### Calculated minimum direct gap, volume per atom and longitudinal speed of sound of crystals of three elements

The values below are minimum direct gap, volume per atom and longitudinal speed of sound of 9 crystals of three elements, computed with RPBE as implemented in SIESTA.

\begin{tabular}{lrrrr}
\hline
crystal & structure & minimum direct gap (eV) & volume per atom (Å³) & longitudinal speed of sound (km/s) \\
\hline
Sc3AlO6 & R3 & 4.4 & 11.266 & 8.6 \\
SrZrO3 & cubic perovskite & 3.6 & 14.910 & 7.2 \\
CdPb2Se3 & P-3m1 & 0.8 & 29.291 & 3.1 \\
In4AsP3 & P-43m & 0.2 & 28.261 & 4.5 \\
Cd2SeS & P-4m2 & 0.9 & 28.489 & 3.8 \\
ZrGeO3 & cubic perovskite & 1.8 & 14.384 & 7.2 \\
CdPb2Te3 & P-3m1 & 1.0 & 34.655 & 2.9 \\
Zn2SeS & P-4m2 & 1.7 & 22.485 & 4.5 \\
CaPdBr6 & R-3 & 0.6 & 31.025 & 2.7 \\
\hline
\end{tabular}

In this table, the longitudinal speed of sound tends to fall as the volume per atom rises. Compare CdPb2Te3 and CaPdBr6: the volume per atom is 34.655 Å³ for CdPb2Te3 and 31.025 Å³ for CaPdBr6, yet the longitudinal speed of sound of CdPb2Te3, 2.9 km/s, is higher than that of CaPdBr6, 2.7 km/s. The 3 crystals that contain oxygen have a mean longitudinal speed of sound of 7.7 km/s, the others a mean of 3.6 km/s.